The table lists defect formation energy and density of states near the Fermi level for 10 point defects in crystals that contain niobium. I calculated all values with r2SCAN in VASP 6.6.1.

| crystal | crystal structure | defect | defect formation energy (eV) | DOS within 0.4 eV of the Fermi level (states/eV per atom) |
|---|---|---|---|---|
| Ta2Nb3N5 | P-6m2 | N vacancy (site 1 of 3), cell of 39 atoms | 5.11 | 0.160 |
| Ta5NbN6 | Pm | N vacancy (site 6 of 6), cell of 23 atoms | 3.67 | 0.213 |
| TaNb3N4 | Imm2 | Nb vacancy (site 2 of 2), cell of 31 atoms | 2.17 | 0.230 |
| HfTaNbC3 | Imm2 | Ta vacancy, cell of 29 atoms | 5.36 | 0.235 |
| NbSi2 | P6_422 | Nb vacancy, cell of 26 atoms | 2.64 | 0.308 |
| NbB2 | P6/mmm | H interstitial, cell of 25 atoms | 2.39 | 0.313 |
| ZrNbCN | R3m | N-on-C antisite, cell of 28 atoms | -1.33 | 0.323 |
| NbMoN2 | Pmm2 | N vacancy (next to 2 Mo and 4 Nb), cell of 31 atoms | 2.83 | 0.374 |
| NbPS | Immm | Li interstitial, cell of 31 atoms | 0.42 | 0.442 |
| TaNbCo6 | P-6m2 | Co vacancy (site 2 of 2), cell of 23 atoms | 1.82 | 0.980 |

Crystals with a higher defect formation energy mostly have a lower density of states near the Fermi level. The N vacancy in NbMoN2 and the Nb vacancy in TaNb3N4 go against this. The N vacancy in NbMoN2 has the higher defect formation energy (2.83 eV against 2.17 eV), yet its density of states near the Fermi level is higher: 0.374 states/eV per atom against 0.230 states/eV per atom. I see one more departure in the Ta vacancy in HfTaNbC3 and the N vacancy in Ta5NbN6. Although the Ta vacancy in HfTaNbC3 has the higher defect formation energy at 5.36 eV (the N vacancy in Ta5NbN6: 3.67 eV), the density of states near the Fermi level of the Ta vacancy in HfTaNbC3 is higher, at 0.235 states/eV per atom compared with 0.213 states/eV per atom for the N vacancy in Ta5NbN6. All defects here are neutral. Their energies refer to exchange of atoms with the pure elements.